## Results for crystals of three elements: mean nearest-neighbour distance and maximum atomic spin moment

The table below gives the mean nearest-neighbour distance and maximum atomic spin moment of 6 crystals of three elements, all calculated with PBE in Quantum ESPRESSO 7.5.

| crystal | structure | mean nearest-neighbour distance (Å) | max. spin moment of an atom (μB) |
|---|---|---|---|
| V4GeS8 | F-43m | 2.292 | 0.852 |
| MnAlO3 | P-1 | 1.876 | 3.065 |
| Mn6GaBi | P-6m2 | 2.534 | 1.900 |
| Co2SiO4 | spinel | 1.788 | 2.550 |
| Fe3PdN | Pm-3m | 2.088 | 2.452 |
| CoNi3B2 | Fmm2 | 2.124 | 0.817 |

The table suggests that the mean nearest-neighbour distance tends to be smaller in crystals whose maximum atomic spin moment is larger, at least as a rule. There are exceptions, such as Mn6GaBi compared with CoNi3B2. The maximum atomic spin moment is larger for Mn6GaBi, at 1.900 μB rather than 0.817 μB, and yet the mean nearest-neighbour distance is larger, at 2.534 Å rather than 2.124 Å. MnAlO3 has the largest maximum atomic spin moment in the table, at 3.065 μB, and CoNi3B2 the smallest, at 0.817 μB.